**Crystals of space group P6_3mc: density of states near the Fermi level and volume per atom**

The values in the following table, the density of states near the Fermi level and volume per atom of 10 crystals of space group P6_3mc, were obtained from PBE calculations in VASP. Only the mean atomic mass is not a calculated result. It is obtained from the formula.

| crystal | mean atomic mass (u) | DOS within 0.2 eV of the Fermi level (states/eV per atom) | volume per atom (Å³) |
|---|---|---|---|
| OsBC | 71 | 0.513 | 8.89 |
| Si2GeC | 35 | 0.192 | 15.50 |
| RuBC | 41 | 0.583 | 8.67 |
| MgAuSn | 113 | 0.351 | 22.98 |
| ZrAlWC | 79 | 0.472 | 15.07 |
| ScCdGe | 77 | 0.409 | 20.18 |
| LuAuSn | 164 | 0.147 | 23.20 |
| Ge3Pb | 106 | 0.175 | 28.44 |
| NbTlSi2 | 88 | 0.600 | 20.38 |
| ReBC | 70 | 0.251 | 8.77 |

On the whole, the volume per atom is larger where the mean atomic mass is higher, although the rule is not strict. One exception is OsBC, which has a higher mean atomic mass than Si2GeC (71 u against 35 u) but a smaller volume per atom (8.89 Å³ against 15.50 Å³).